**Maximum atomic spin moment and band gap on the k-point mesh in a set of crystals of space group Fdd2 that contain oxygen**

Here are 11 crystals of space group Fdd2 that contain oxygen. The columns show maximum atomic spin moment and band gap on the k-point mesh. These are calculated values. The method is r2SCAN, and the program is VASP 6.6.1. The structures came from an earlier relaxation. That relaxation used PBE+U. Gaps under 0.1 eV are given as zero. The atomic mass values are not results of the calculations. They follow from the composition in the formula.

| crystal | mean atomic mass (u) | max. spin moment of an atom (μB) | gap on the k-point mesh (eV) |
|---|---|---|---|
| SrVOF4 | 32.9 | 1.1 | 1.7 |
| Rb2MnC2O6 | 31.4 | 4.5 | 3.3 |
| Cr2Te2O9 | 38.7 | 1.2 | 1.0 |
| Ti2Co2O7 | 29.6 | 3.0 | 0.9 |
| Mn2Fe2O7 | 30.3 | 3.9 | 1.0 |
| K2NiC2O6 | 23.4 | 1.7 | 2.6 |
| BaMnOF4 | 40.6 | 2.7 | 1.8 |
| Mn2Os2O9 | 48.8 | 4.3 | 0.2 |
| V2CdAs2O10 | 34.9 | 1.1 | 0.9 |
| MnTl2Ge2O6 | 64.1 | 4.5 | 2.1 |
| Na2CoSn2O6 | 39.8 | 2.6 | 0.0 |

5 of the crystals contain manganese. Their mean maximum atomic spin moment is 4.0 μB. For the others it is 1.8 μB. In this set, the band gap on the k-point mesh does not follow the maximum atomic spin moment in any clear way.